**Table of formation energy and band gap for crystals that contain oxygen**

This table holds calculated formation energy and band gap for 14 crystals that contain oxygen. The method is AM05, and the program is SIESTA. The column with the mean atomic mass needs no calculation. The formula fixes it.

```
crystal      structure  mean atomic mass (u)  formation energy (eV/atom)  band gap (eV)
SiO2            P6_222                  20.0                      −2.754           5.70
KLaZr2O6         I-42m                  45.6                      −3.330           3.60
BaSr2Sn3O9      P4/mmm                  54.2                      −2.280           0.56
CoSbO3            P4mm                  45.7                      −0.949           0.00
HfO2            P2_1/c                  70.2                      −3.606           3.93
Sr2ZrHfS2O4       I4/m                  57.3                      −2.806           2.30
Sc2AlBiO6          R-3                  42.2                      −2.700           2.86
SrAl2SnO6       P4/mmm                  35.6                      −2.436           0.00
HfWO4           P4/mmm                  71.1                      −2.476           0.00
Cu2O             Pn-3m                  47.7                      −0.279           0.50
ZrHfTi2O8           P2                  41.1                      −3.307           2.77
CoBiO3            P4mm                  63.2                      −1.013           0.00
LiInO           P4/mmm                  45.9                      −1.145           0.00
Sr2ZrTiO6       P4/mmm                  41.0                      −3.290           1.81
```

The formation energy of SiO2 is −2.754 eV/atom, that of Sc2AlBiO6 −2.700 eV/atom, close to each other. Yet the band gap is 5.70 eV for SiO2 and 2.86 eV for Sc2AlBiO6. Crystals with a higher formation energy mostly have a smaller band gap.

Compare SiO2 and ZrHfTi2O8. The formation energy of SiO2 is higher, −2.754 eV/atom against −3.307 eV/atom, but its band gap is larger: 5.70 eV against 2.77 eV. Compare Sc2AlBiO6 with Sr2ZrTiO6 as well. The formation energy is higher for Sc2AlBiO6 (−2.700 eV/atom) than for Sr2ZrTiO6 (−3.290 eV/atom), and still the band gap of Sc2AlBiO6 is larger: 2.86 eV against 1.81 eV.